### Crystals of two elements: mean nearest-neighbour distance and density

The table lists mean nearest-neighbour distance and density for 9 crystals of two elements, calculated with HSE06 in the unnamed plane-wave code. The mean atomic mass derives from the composition alone and was not part of the calculations.

| crystal | structure | mean nearest-neighbour distance (Å) | mean atomic mass (u) | density (g/cm³) |
|---|---|---|---|---|
| TiAl2 | Cmcm | 2.7384 | 34 | 3.5 |
| Ti2N | rutile | 2.0540 | 37 | 5.0 |
| GeC | P6_3mc | 1.9729 | 42 | 5.9 |
| CdO | wurtzite | 2.1931 | 64 | 6.5 |
| La2O3 | P-3m1 | 2.4302 | 65 | 6.6 |
| BaSn5 | P6/mmm | 3.1675 | 122 | 6.7 |
| SnO2 | P4_2/nmc | 2.0062 | 50 | 7.3 |
| TaSi2 | Fddd | 2.5253 | 79 | 9.0 |
| AlAu | P4/nmm | 2.5826 | 112 | 11.2 |

A higher mean atomic mass mostly goes with a higher density in this set. Against the trend, La2O3, although its mean atomic mass (65 u) is higher than that of SnO2 (50 u), has a density of 6.6 g/cm³, which is lower than the 7.3 g/cm³ of SnO2. For La2O3 the volume per atom is 16.33 Å³, for SnO2 it is 11.36 Å³. This difference outweighs the higher mean atomic mass of La2O3 and makes La2O3 the less dense crystal. The density is highest for AlAu (11.2 g/cm³) and lowest for TiAl2 (3.5 g/cm³).